The following table contains calculated band gap on the k-point mesh and net spin moment per atom for 10 crystals that contain vanadium. The calculations were done with r2SCAN in VASP 6.6.1. The structures used here are those obtained from an earlier relaxation with PBE+U. A gap below 0.1 eV counts as zero. The mean atomic mass in the table is not a result of the calculations but follows directly from the chemical formula.

```
crystal     structure  gap on the k-point mesh (eV)  net moment per atom (μB)  mean atomic mass (u)
K3VO3F2          Fmm2                          3.82                      0.00                    28
NaV3S2O14         R32                          1.90                      0.00                    23
CsV2BiO7       Pmc2_1                          1.76                      0.00                    51
CsLaV2O7       P4/mmm                          0.49                      0.00                    44
VAgBiO4        P4_322                          0.00                      0.14                    62
Ba5V2SbO10         Cm                          0.39                      0.17                    59
V2Bi2O7         Fd-3m                          0.00                      0.18                    57
Cs2KVF6          R-3m                          1.12                      0.20                    47
V4Sb2O11         C2/m                          0.00                      0.23                    37
Li2V3GaO8        P2/c                          0.00                      0.29                    26
```

In general, the net spin moment per atom is smaller where the band gap on the k-point mesh is larger, though not in every case. The tendency does not hold for Cs2KVF6 and VAgBiO4. The band gap on the k-point mesh of Cs2KVF6 is larger (1.12 eV, against 0.00 eV for VAgBiO4). Its net spin moment per atom is larger (0.20 μB, against 0.14 μB).